# Calculated minimum direct gaps of crystals that contain nitrogen

Using SIESTA 5.4.2 with PBEsol, we calculated the minimum direct gaps of 17 crystals that contain nitrogen. The table summarizes the values. The crystal structures had been relaxed with PBE before these calculations were run. Unlike the other columns, the mean atomic mass comes from the formula alone, not from the calculations.

```
crystal          minimum direct gap (eV)  mean atomic mass (u)
ScGa2InN4 (R3m)                    1.507                    44
YAlBN3 (P3m1)                      1.969                    28
Al5GaN6 (Cm)                       3.600                    24
V3Bi3N8 (Pm)                       0.752                    64
YAl3N4 (R-3m)                      1.253                    28
GaInN2 (R-3m)                      0.415                    53
TiSi2N4 (I-42d)                    2.040                    23
ScInN2 (R-3m)                      1.376                    47
YInN2 (P4/nmm)                     0.682                    58
Y2Al5BN8 (P3m1)                    2.293                    27
Al4GaInN6 (Cm)                     2.411                    31
YAl2InN4 (P3m1)                    1.445                    39
AlIn3N4 (Pm)                       0.350                    53
YIn2N3 (Immm)                      0.418                    60
YAlGa2N4 (Pm)                      1.968                    39
Sc2AlGa3N6 (Cm)                    1.906                    34
GeSn5N8 (I-4)                      0.301                    56
```

In most cases, a larger minimum direct gap goes together with a lower mean atomic mass. Comparing V3Bi3N8 with AlIn3N4 shows an exception. The minimum direct gap of V3Bi3N8 is larger (0.752 eV against 0.350 eV), while its mean atomic mass is higher (64 u against 53 u).

Another exception is YAlGa2N4 compared with YAl3N4. The minimum direct gap of YAlGa2N4 is larger, at 1.968 eV versus 1.253 eV, but its mean atomic mass (39 u) is higher than that of YAl3N4 (28 u). Averaged over the 9 crystals that contain aluminium, the minimum direct gap is 1.911 eV, compared with 0.936 eV for the rest. The minimum direct gap ranges from 0.301 eV for GeSn5N8 to 3.600 eV for Al5GaN6.